### Computed maximum atomic spin moment and maximum gap near the Fermi level of selected point defects in crystals that contain aluminium

Using AM05 in VASP 6.6.1, I worked out the maximum atomic spin moment and maximum gap near the Fermi level for 6 point defects in crystals that contain aluminium, and these calculated values make up the table below. The crystal structures had already been relaxed with PBEsol before these calculations were done.

| crystal | crystal structure | defect | max. spin moment of an atom (μB) | max. gap near the Fermi level (eV) |
|---|---|---|---|---|
| ZnAl4CdO8 | Cm | Al vacancy (site 2 of 4), cell of 27 atoms | 0.342 | 2.069 |
| TaNbAl2O8 | Cm | Cd-doped, cell of 36 atoms | 0.266 | 3.092 |
| LaAlO3 | R-3c | As-doped, cell of 40 atoms | 0.295 | 1.921 |
| Al2CdS4 | I-4 | In-doped, cell of 35 atoms | 0.260 | 2.169 |
| AlGaO3 | Cm | Cd-doped, cell of 30 atoms | 0.186 | 2.944 |
| AlN | wurtzite | Al vacancy, +1% biaxial strain in the (0001) plane, cell of 35 atoms | 0.413 | 3.329 |

Looking at the maximum atomic spin moment, the two ends of the range are the Al vacancy in AlN at 0.413 μB and Cd-doped AlGaO3 at 0.186 μB. I could not find a clear connection between the maximum gap near the Fermi level and the maximum atomic spin moment in these results.